Here we compare 14 crystals that contain cobalt by their maximum zone-centre phonon frequency without LO shift, density and Poisson's ratio. The values are not measured but calculated, with PET-OMat-S in UPET. Unlike the other columns, the mean atomic mass was not calculated but taken from the formula.

<table>
<tr><th>crystal</th><th>structure</th><th>max. phonon at Γ, no LO shift (cm⁻¹)</th><th>density (g/cm³)</th><th>mean atomic mass (u)</th><th>Poisson's ratio</th></tr>
<tr><td>YAl8Co4</td><td>I4/mmm</td><td>385</td><td>4.8</td><td>41.58</td><td>0.24</td></tr>
<tr><td>Mg2Fe3Co3C2</td><td>P4mm</td><td>680</td><td>6.4</td><td>41.70</td><td>0.24</td></tr>
<tr><td>VCoNiSi3</td><td>R3m</td><td>367</td><td>5.3</td><td>42.14</td><td>0.31</td></tr>
<tr><td>TiCoPd3Si10</td><td>R3m</td><td>384</td><td>5.0</td><td>47.13</td><td>0.35</td></tr>
<tr><td>Al2Co3Cu3</td><td>Amm2</td><td>327</td><td>7.4</td><td>52.68</td><td>0.34</td></tr>
<tr><td>Ti3Co4Cu</td><td>R-3m</td><td>288</td><td>7.4</td><td>55.36</td><td>0.38</td></tr>
<tr><td>Mn2Fe5Co3</td><td>P4/mmm</td><td>281</td><td>8.3</td><td>56.59</td><td>0.31</td></tr>
<tr><td>CoNi2</td><td>C2/m</td><td>288</td><td>9.1</td><td>58.77</td><td>0.28</td></tr>
<tr><td>CoCu2</td><td>I4/mmm</td><td>241</td><td>8.9</td><td>62.01</td><td>0.35</td></tr>
<tr><td>Al5Co2NiIr2</td><td>P2/m</td><td>403</td><td>9.2</td><td>69.59</td><td>0.30</td></tr>
<tr><td>CoCu2Ag</td><td>R-3m</td><td>252</td><td>9.2</td><td>73.47</td><td>0.35</td></tr>
<tr><td>CoRh</td><td>Cmcm</td><td>289</td><td>10.5</td><td>80.92</td><td>0.27</td></tr>
<tr><td>In6CoCu2Pd3</td><td>P2/m</td><td>232</td><td>8.3</td><td>99.52</td><td>0.32</td></tr>
<tr><td>Mn4Fe3CoPt4</td><td>Pmm2</td><td>255</td><td>12.7</td><td>102.21</td><td>0.26</td></tr>
</table>

By and large, the mean atomic mass falls as the maximum zone-centre phonon frequency without LO shift rises in this table, so that a higher maximum zone-centre phonon frequency without LO shift usually means a lower mean atomic mass. An exception is Al5Co2NiIr2: its maximum zone-centre phonon frequency without LO shift is higher than that of Al2Co3Cu3 (403 cm⁻¹ against 327 cm⁻¹), yet its mean atomic mass is higher (69.59 u against 52.68 u). A similar maximum zone-centre phonon frequency without LO shift does not mean a similar mean atomic mass. For CoCu2Ag the values are 252 cm⁻¹ and 73.47 u, for Mn4Fe3CoPt4 they are 255 cm⁻¹ and 102.21 u.